Point defects in crystals that contain chromium compared by distance to the site's neighbours, gap between filled and empty levels and change in volume per atom

Below are 7 point defects in crystals that contain chromium with their distance to the site's neighbours, gap between filled and empty levels and change in volume per atom, all computed with r2SCAN using VASP.

```
crystal   crystal structure                      defect  mean distance to neighbours (Å)  gap between filled and empty levels (eV)  change in volume (%)
VCrO4                  Cmcm                    16.7% Hf                            1.929                                     0.000                   1.3
CrSi2                P6_422  Sn-doped, cell of 27 atoms                            2.605                                     0.475                   3.4
Cr2CdSe4             spinel                    12.5% Ti                            2.607                                     0.042                   0.9
NaCrS2                 R-3m                     12.5% P                            2.362                                     0.093                   0.7
KCrS2                  R-3m  Na-doped, cell of 28 atoms                            3.030                                     1.730                  -1.5
LaCrO3                 R-3c  Sr-doped, cell of 40 atoms                            2.700                                     0.000                  -0.7
LiCrO2                 R-3m   P-doped, cell of 28 atoms                            2.302                                     0.000                   5.6
```

No crystal in the table exceeds P-doped LiCrO2 in change in volume per atom (5.6 %), and none falls below Na-doped KCrS2 (-1.5 %). In this table, a larger change in volume per atom usually comes with a smaller distance to the site's neighbours. Not every pair fits. Although the change in volume per atom of Sn-doped CrSi2 is larger than that of VCrO4 with 16.7% Hf (3.4 %, 1.3 %), its distance to the site's neighbours, 2.605 Å, is larger than the 1.929 Å of VCrO4 with 16.7% Hf.